## Crystals that contain fluorine and their volume per atom and effective hole mass

Below are 11 crystals that contain fluorine with their volume per atom and effective hole mass. The values come from calculations with PBE+D3(BJ), run in Quantum ESPRESSO. Not every crystal in this list may be possible to make. The calculations do not decide this. Some exist only on paper.

\begin{tabular}{lrrr}
\hline
crystal & structure & volume per atom (Å³) & hole mass (mₑ) \\
\hline
SrLi4Se2F2 & P4/mmm & 20.87 & 0.39 \\
BiTeF & P6\_3mc & 26.68 & 0.41 \\
AgAsNF & R3m & 13.56 & 0.92 \\
Na4SrTe2F2 & P4/mmm & 29.72 & 0.99 \\
Na4SrSe2F2 & P4/mmm & 26.91 & 1.38 \\
LiAsNF & R3m & 12.25 & 1.46 \\
CsF & rock salt & 27.59 & 2.05 \\
K4SrSe2F2 & P4/mmm & 36.02 & 2.35 \\
Ba3CdF8 & Pm-3m & 18.35 & 3.26 \\
Na2MgF4 & I4/mmm & 12.74 & 3.48 \\
Br2Cl3F3 & Cm & 23.62 & 3.50 \\
\hline
\end{tabular}

The volume per atom ranges from 12.25 Å³ for LiAsNF to 36.02 Å³ for K4SrSe2F2. Knowing the effective hole mass does not help to predict the volume per atom in this set. The effective hole mass of Na2MgF4 is 3.48 mₑ, that of Br2Cl3F3 is 3.50 mₑ. These are almost equal. The volume per atom, however, is 12.74 Å³ for Na2MgF4 and 23.62 Å³ for Br2Cl3F3.